**Crystals of three elements compared by band gap and Debye temperature**

The following table gives calculated band gap and Debye temperature for 9 crystals of three elements. The calculations used r2SCAN+rVV10 and were carried out in the unnamed plane-wave code. Note for newcomers: the mean atomic mass column comes from the chemical formula, not from the calculations.

<table>
<tr><th>crystal</th><th>structure</th><th>mean atomic mass (u)</th><th>band gap (eV)</th><th>elastic Debye temperature (K)</th></tr>
<tr><td>SnPb3Te4</td><td>Pm-3m</td><td>156</td><td>0.2</td><td>195.2</td></tr>
<tr><td>In2SbP</td><td>P3m1</td><td>96</td><td>0.0</td><td>232.3</td></tr>
<tr><td>Cr2CdS4</td><td>spinel</td><td>49</td><td>1.3</td><td>350.6</td></tr>
<tr><td>AlInS3</td><td>R3c</td><td>48</td><td>2.3</td><td>397.8</td></tr>
<tr><td>AlRu2Mo</td><td>Heusler</td><td>81</td><td>0.0</td><td>449.0</td></tr>
<tr><td>TaAlFe2</td><td>Heusler</td><td>80</td><td>0.7</td><td>560.3</td></tr>
<tr><td>ScAlO3</td><td>R3c</td><td>24</td><td>5.3</td><td>806.9</td></tr>
<tr><td>Sc3AlN4</td><td>Pmmm</td><td>27</td><td>0.7</td><td>945.5</td></tr>
<tr><td>Ti4CN3</td><td>Pm-3m</td><td>31</td><td>0.0</td><td>1000.0</td></tr>
</table>

The Debye temperature spans a range from 195.2 K for SnPb3Te4 up to 1000.0 K for Ti4CN3. Sorting by mean atomic mass and by Debye temperature gives broadly opposite orders, since crystals with a higher mean atomic mass tend to have a lower Debye temperature. A counterexample: AlRu2Mo (mean atomic mass 81 u, Debye temperature 449.0 K) and Cr2CdS4 (mean atomic mass 49 u, Debye temperature 350.6 K). The mean atomic mass of AlRu2Mo is higher, yet its Debye temperature is higher.